# Table of formation energy and maximum atomic spin moment for crystals that contain nickel

This table holds calculated formation energy and maximum atomic spin moment for 8 crystals that contain nickel. The method is PBE, and the program is VASP. Mean atomic mass comes straight from the formula, not from the calculations.

| crystal | mean atomic mass (u) | formation energy (eV/atom) | max. spin moment of an atom (μB) |
|---|---|---|---|
| Li8Ni2Ge3 (R-3c) | 30.1 | -0.310 | 0.00 |
| Ni3SiB (I4/mcm) | 43.0 | -0.201 | 0.00 |
| V4NiAs (P4/mcc) | 56.2 | -0.131 | 0.00 |
| V6Co8Ni8Ge7 (Fm-3m) | 60.5 | -0.177 | 0.29 |
| Sr2Ni6Rh3 (R-3c) | 76.0 | 0.042 | 0.42 |
| Fe3CoNi2Sn6 (Cmmm) | 88.0 | -0.098 | 2.06 |
| Ni3W2Si (P6_3/mmc) | 95.3 | -0.293 | 0.00 |
| NiCu3Pt2Ir3 (P31m) | 135.1 | 0.036 | 0.61 |

Crystals with a higher formation energy mostly have a larger maximum atomic spin moment too. Fe3CoNi2Sn6 and Sr2Ni6Rh3 are one counterexample. The formation energy of Sr2Ni6Rh3 (0.042 eV/atom) is higher than that of Fe3CoNi2Sn6 (-0.098 eV/atom), but the maximum atomic spin moment of Sr2Ni6Rh3 (0.42 μB) is smaller than that of Fe3CoNi2Sn6 (2.06 μB).

Not all of these crystals are necessarily makeable, and the calculations do not show which are. Some exist only on paper.